For this exercise we calculated the density of states near the Fermi level and work function of 13 films that contain germanium with PBE, using CP2K 2026.2, and collected the results in the table. Keep in mind that the geometries come from a PBEsol relaxation carried out beforehand.

```
crystal           crystal structure                    film  DOS within 0.2 eV of the Fermi level (states/eV per atom)  work function (eV)
PdPt5Ge3(010)                  Amm2                   5.8 Å                                                      0.549                5.10
NiPtGe2(010)                 P2_1/m                   3.6 Å                                                      0.496                4.86
Si3GeC6(001)                      –  8 Å, Ge at the surface                                                      0.344                4.81
NiPtSiGe(010)                Pmc2_1                  17.7 Å                                                      0.409                4.78
CoNiGe2(010)                 Pmn2_1                  15.8 Å                                                      0.661                4.64
NbW2SiGe5(010)                   Cm                   4.7 Å                                                      0.616                4.45
CoPdGe2(100)                 Pmn2_1                   6.8 Å                                                      0.584                4.43
SiGe3SnPb2C(010)               Amm2                  20.7 Å                                                      0.289                4.41
W3Si4Ge2(100)                  Fmm2                   6.9 Å                                                      0.697                4.37
SiGeC(11-20)                   P3m1                   9.9 Å                                                      0.247                4.21
Ti2Ga3Ge3(100)                    –  8 Å, Ge at the surface                                                      0.469                4.19
TiSiGe(010)                    Fdd2                  10.8 Å                                                      0.644                3.83
HfTiSi2Ge2(110)                F222                   4.3 Å                                                      0.454                3.56
```

Of the crystals in the table, PdPt5Ge3(010) has the largest work function, 5.10 eV, and HfTiSi2Ge2(110) has the smallest, 3.56 eV. In this table the work function and the density of states near the Fermi level show no clear relation to each other. SiGeC(11-20) (4.21 eV) and Ti2Ga3Ge3(100) (4.19 eV) are close in work function, yet they stand well apart in density of states near the Fermi level, at 0.247 states/eV per atom and 0.469 states/eV per atom.